This table summarizes calculated values of volume per atom and bulk modulus for 11 crystals that contain silicon. Each value comes from PBEsol, as implemented in Quantum ESPRESSO 7.5.

| crystal | structure | volume per atom (Å³) | bulk modulus (GPa) |
|---|---|---|---|
| SnSiO4 | F-43m | 22.40 | 111.8 |
| NiSiGe | half-Heusler | 14.14 | 142.5 |
| LaCu2Si2 | Fmmm | 16.52 | 121.3 |
| ZrSiC2 | P6_3mc | 13.17 | 166.0 |
| TiPdSi | half-Heusler | 16.35 | 159.4 |
| TiSi3C4 | P3m1 | 10.94 | 204.7 |
| Co3IrSi4 | R3 | 11.27 | 248.7 |
| NbSiC2 | P-4m2 | 12.21 | 198.8 |
| GeSiC2 | P-4m2 | 11.08 | 204.2 |
| Ti2SiSnO8 | Pmmm | 10.26 | 228.1 |
| Si5Sn | I-4m2 | 22.10 | 81.6 |

On the whole, the bulk modulus is lower where the volume per atom is larger, although the trend is not strict. An example of an exception is provided by Co3IrSi4 and TiSi3C4. The volume per atom is larger for Co3IrSi4 (11.27 Å³) than for TiSi3C4 (10.94 Å³), but the bulk modulus is higher for Co3IrSi4, at 248.7 GPa against 204.7 GPa. At one end of the range stands SnSiO4, with a volume per atom of 22.40 Å³, and at the other Ti2SiSnO8, with 10.26 Å³.